# Elastic constant C33, elastic constant C11, formation energy and Young's modulus across a set of crystals that contain nitrogen

For 10 crystals that contain nitrogen, the table gives the elastic constant C33, elastic constant C11, formation energy and Young's modulus obtained from PET-OMAD-S calculations in UPET 0.3.1.

| crystal | C33 (GPa) | C11 (GPa) | formation energy (eV/atom) | Young's modulus (GPa) |
|---|---|---|---|---|
| Ti2PN (R-3m) | 298.5 | 312 | -1.4772 | 254.94 |
| Nb4CN3 (P4/mmm) | 616.8 | 497 | -1.0497 | 387.14 |
| B2PN (R3m) | 611.1 | 404 | -0.3795 | 413.21 |
| ScGa3In2N6 (P3m1) | 276.2 | 245 | -0.5354 | 171.72 |
| AlIn4N5 (R3m) | 270.5 | 224 | -0.2343 | 146.11 |
| Hf2Nb2CN3 (P4mm) | 544.7 | 473 | -1.4371 | 393.88 |
| YAl2GaN4 (I4/mmm) | 477.8 | 301 | -0.9398 | 155.26 |
| Y3AlN4 (P3m1) | 97.8 | 165 | -1.4653 | 69.71 |
| Ti4ZnSnN2 (P-6m2) | 237.2 | 248 | -1.2087 | 199.26 |
| Hf3CN2 (P-3m1) | 424.9 | 463 | -1.6885 | 405.84 |

Where the elastic constant C33 is higher, the elastic constant C11 is usually higher too. The tendency does not hold for B2PN and Hf2Nb2CN3. Of the two, B2PN has the higher elastic constant C33 (611.1 GPa against 544.7 GPa), while its elastic constant C11 is lower: 404 GPa against 473 GPa. On average, the elastic constant C33 is 528.8 GPa for the 3 crystals that contain carbon and 324.2 GPa for the rest. At 616.8 GPa, the elastic constant C33 of Nb4CN3 is the highest in the set. That of Y3AlN4, 97.8 GPa, is the lowest.